# Calculated effective electron mass and minimum direct gap for crystals of space group Pbam

The values in the table are computed ones: the effective electron mass and minimum direct gap of 15 crystals of space group Pbam, from PBEsol runs in VASP. The mean atomic mass is included for reference and is simply worked out from the formula of each crystal.

```
crystal       electron mass (mₑ)  mean atomic mass (u)  minimum direct gap (eV)
K4PbI6                     0.807                 102.3                    3.062
Ta2O5                      0.689                  63.1                    2.938
Al4Bi2O9                   0.565                  44.7                    2.680
Cs2HgS2                    0.537                 106.1                    2.275
K5AuI2O2                   0.790                  67.8                    2.059
Ge2SnO4                    0.495                  46.9                    1.920
Cs2HgSe2                   0.406                 124.9                    1.894
Cs2HgTe2                   0.353                 144.3                    1.756
Sr2PbO4                    0.362                  63.8                    1.656
In4PbI6                    0.467                 129.8                    1.558
Ca2PtO4                    0.996                  48.5                    1.341
Zn2SnO4                    0.170                  44.8                    1.290
Al2Ga2Bi2S9                0.201                  60.0                    1.207
Nb2Pd3Se8                  0.489                  87.4                    0.562
Al2Ga2Bi2Se9               0.140                  88.1                    0.476
```

Most crystals with a larger minimum direct gap also show a larger effective electron mass, but this holds as a tendency rather than a rule. The tendency does not hold for Cs2HgS2 and Ca2PtO4. The minimum direct gap of Cs2HgS2 is larger, 2.275 eV compared with 1.341 eV, but its effective electron mass, 0.537 mₑ, is smaller than that of Ca2PtO4, 0.996 mₑ.